Calculated ionisation energy, electron affinity and band gap for films that contain tin

Here we have 12 films that contain tin, and for each one the ionisation energy, electron affinity and band gap were calculated with PBEsol, using GPAW 26.7.0.

| crystal | crystal structure | film | ionisation energy (eV) | electron affinity (eV) | band gap (eV) |
|---|---|---|---|---|---|
| SiGeSn(100) | Ima2 | 6.2 Å, H-capped | 4.6 | 3.5 | 1.15 |
| Sn3Te2Se(010) | C2/m | 13.1 Å | 4.4 | 4.1 | 0.34 |
| SiGe2Sn(10-10) | P6_3mc | 14.3 Å, H-capped | 4.3 | 4.0 | 0.29 |
| Cd2SiSnP4(100) | I-4 | 11.5 Å | 5.1 | 4.2 | 0.87 |
| SnPb3Te2Se2(100) | C2/m | 14.4 Å | 4.0 | 3.7 | 0.29 |
| Hf3Sn3Se2S10(110) | – | 8 Å, Se at the surface | 6.0 | 5.3 | 0.73 |
| PbSnS2(110) | P4/mmm | 8.8 Å | 3.8 | 3.6 | 0.17 |
| Sn2PbTe2Se(11-20) | P3m1 | 4.4 Å | 4.6 | 3.7 | 0.97 |
| HfSnS4(110) | Imma | 10.3 Å | 6.2 | 5.1 | 1.13 |
| GeSn2Te2Se(11-20) | P3m1 | 4.3 Å | 4.7 | 3.9 | 0.79 |
| Mg2SnS3(010) | Immm | 11.0 Å | 4.5 | 2.8 | 1.68 |
| Mg3ZnSnO5(100) | – | 9 Å, Sn at the surface | 5.2 | 4.5 | 0.78 |

Hf3Sn3Se2S10(110) comes out with the largest electron affinity in the table, 5.3 eV, while Mg2SnS3(010) has the smallest, 2.8 eV. The electron affinity and the ionisation energy go the same way on the whole, in that the larger the one, the higher the other, as a rule rather than without fail. The tendency does not hold for every pair. SiGe2Sn(10-10) has the larger electron affinity (4.0 eV against 3.5 eV for SiGeSn(100)), yet its ionisation energy of 4.3 eV is lower than that of SiGeSn(100), at 4.6 eV. Another exception shows up when you put SnPb3Te2Se2(100) next to Mg2SnS3(010). The electron affinity of SnPb3Te2Se2(100) is larger, 3.7 eV to 2.8 eV, while its ionisation energy is lower, 4.0 eV to 4.5 eV.